For this table we calculated the degree of spin polarisation near the Fermi level, density of states near the Fermi level and maximum atomic spin moment of 10 crystals that contain palladium, using PBE as implemented in GPAW 26.7.0.

| crystal | degree of spin polarisation (%) | DOS within 0.2 eV of the Fermi level (states/eV per atom) | max. spin moment of an atom (μB) |
|---|---|---|---|
| Co3Ni2Pd5 (P3m1) | 67.2 | 1.3 | 2.031 |
| Co5Pd3 (P-6m2) | 56.3 | 1.1 | 1.891 |
| Fe3NiPdPt (Pmm2) | 47.4 | 0.6 | 2.910 |
| NiAu2Pd2Pt3 (Fmm2) | 42.2 | 1.3 | 0.866 |
| Fe2Pd3Pt3 (P4mm) | 39.4 | 1.0 | 3.233 |
| Fe2Pd3Pt3 (P-4m2) | 37.0 | 1.0 | 3.229 |
| Mn3NiPdPt (Pmm2) | 36.8 | 0.5 | 3.788 |
| Fe2NiPdB2 (Fmm2) | 28.6 | 0.7 | 2.115 |
| Zr3CoPd2Ge3 (Amm2) | 17.1 | 0.6 | 0.354 |
| Co2PdRuGe4 (Pm) | 14.2 | 0.4 | 0.640 |

Crystals with a higher degree of spin polarisation near the Fermi level tend to have a higher density of states near the Fermi level as well, though not in every case. The trend does not hold for Fe3NiPdPt and Fe2Pd3Pt3 (P-4m2). Fe3NiPdPt has a higher degree of spin polarisation near the Fermi level than Fe2Pd3Pt3 (P-4m2) (47.4 % and 37.0 %). Its density of states near the Fermi level of 0.6 states/eV per atom is still lower than the 1.0 states/eV per atom of Fe2Pd3Pt3 (P-4m2). Similar degree of spin polarisation near the Fermi level does not guarantee similar density of states near the Fermi level: Fe2Pd3Pt3 (P-4m2) has 37.0 % and 1.0 states/eV per atom, while Mn3NiPdPt has 36.8 % and 0.5 states/eV per atom.